This table covers 8 crystals that contain iron. Its columns show the longitudinal speed of sound, bulk modulus and Poisson's ratio. Each value is the result of a calculation with EAM, done in LAMMPS.

```
crystal,structure,longitudinal speed of sound (km/s),bulk modulus (GPa),Poisson's ratio
FeNiPt2,P4/mmm,4.16,211.7,0.381
FeCo2Pt,P4/mmm,4.38,182.4,0.378
FeAuPt2,P4/mmm,4.23,245.0,0.378
FePd3,Pmmm,4.92,194.8,0.370
Fe3CoNiPd,Cm,4.77,146.1,0.366
FeCo2Pd3,Pmm2,5.04,187.4,0.364
Fe3Pd,Cu3Au type,4.75,140.8,0.352
FeNi2Pd,Pmm2,4.77,148.2,0.347
```

Sort the crystals by Poisson's ratio, and the bulk modulus mostly climbs along with it. The tendency does not hold for FeCo2Pt and FePd3. With 0.378 against 0.370, FeCo2Pt has the higher Poisson's ratio, but with 182.4 GPa against 194.8 GPa, its bulk modulus is lower. On average, the bulk modulus is 163.5 GPa for the 5 crystals that contain palladium, and 213.0 GPa for the others.